### On the electron affinity, minimum direct gap and ionisation energy of films that contain silicon

The table lists the electron affinity, minimum direct gap and ionisation energy of 7 films that contain silicon, calculated with PBEsol in VASP.

| crystal | crystal structure | film | electron affinity (eV) | minimum direct gap (eV) | ionisation energy (eV) |
|---|---|---|---|---|---|
| BaTlSiH(11-20) | P3m1 | 6.8 Å | 3.6 | 0.6 | 3.796 |
| Si2Sn(11-20) | P3m1 | 8.2 Å, H-capped | 3.5 | 1.1 | 4.618 |
| Mg5Si5Sb2As8(11-20) | – | 10 Å, Sb at the surface | 4.3 | 0.3 | 4.634 |
| SiGe(0001) | P6_3/mmc | 6.4 Å, H-capped | 3.3 | 1.4 | 4.743 |
| Si2GeC(010) | Cm | 6.8 Å | 4.7 | 0.4 | 5.026 |
| SiGe3(10-11) | R-3m | 3.4 Å, H-capped | 3.1 | 2.0 | 5.144 |
| HfSiO4(110) | I4_1/amd | 11.6 Å | 3.4 | 4.6 | 7.935 |

A larger minimum direct gap is, for the most part, accompanied by a smaller electron affinity. Compare Si2GeC(010) and Mg5Si5Sb2As8(11-20): the first has the larger minimum direct gap, 0.4 eV against 0.3 eV, but its electron affinity is larger, 4.7 eV against 4.3 eV. The largest electron affinity in the table belongs to Si2GeC(010), the smallest electron affinity to SiGe3(10-11).